Results for crystals that contain indium: band gaps

We computed the band gaps of 10 crystals that contain indium at the PBE+D3(BJ) level in VASP, and the table gathers the values. Structural relaxation was carried out separately, with PBE, ahead of these calculations. Unlike the calculated values, the mean atomic mass comes from the formula rather than from the calculations.

```
crystal,structure,mean atomic mass (u),band gap (eV)
In2Ge2O7,Fd-3m,44,1.07
Al3InO6,R-3,29,3.55
InBP2,P3m1,47,0.00
ZnIn4CdO8,F-43m,55,1.03
InCuO2,P3m1,53,0.00
InCuO2,R-3m,53,0.29
Al2In,CdI2 type,56,0.00
LiIn2,CdI2 type,79,0.00
ZnAlInO4,R3m,39,1.75
Al4InAs2P3,Cm,47,1.26
```

The 4 crystals that contain aluminium have a mean band gap of 1.64 eV, compared with 0.40 eV for the rest. Crystals with a larger band gap tend to have a lower mean atomic mass, though not necessarily without exceptions. The trend does not hold for ZnIn4CdO8 and InBP2. Although the band gap of ZnIn4CdO8 is larger (1.03 eV versus 0.00 eV), its mean atomic mass (55 u) is higher than that of InBP2 (47 u).

Whether all of these crystals can actually be made is not something these calculations can answer, and some of them are purely hypothetical.